Computed surface energy and mean nearest-neighbour distance for a set of films with (001) faces

Calculated values (MACE-MPA-0, MACE 0.3.16) of the surface energy and mean nearest-neighbour distance are tabulated for 11 films with (001) faces.

```
crystal,crystal structure,film,surface energy (J/m²),mean nearest-neighbour distance (Å)
MgGeO3(001),C2/c,10.2 Å,1.038,1.8068
RuGe(001),P2_13,7.2 Å,1.635,2.5252
Sr5TeSe4(001),I4/m,12.6 Å,0.318,3.1296
Al2Cu3(001),C2/m,4.2 Å,1.357,2.4802
Li2MnCoAs2(001),P-4m2,18.7 Å,0.325,2.5172
NbMnSi2(001),P2_1,9.5 Å,2.135,2.3925
TiGe2(001),Fddd,6.6 Å,1.399,2.6480
FeAgAs(001),P4/nmm,6.0 Å,0.579,2.5177
W2MoSi6(001),Fmmm,13.6 Å,1.951,2.5518
PtRu2(001),Immm,8.3 Å,3.108,2.6494
CuAuSn(001),I4/mmm,6.5 Å,0.504,2.7813
```

Of all entries, the mean nearest-neighbour distance is largest for Sr5TeSe4(001), at 3.1296 Å, and smallest for MgGeO3(001), at 1.8068 Å. In this set, the surface energy and the mean nearest-neighbour distance appear unrelated.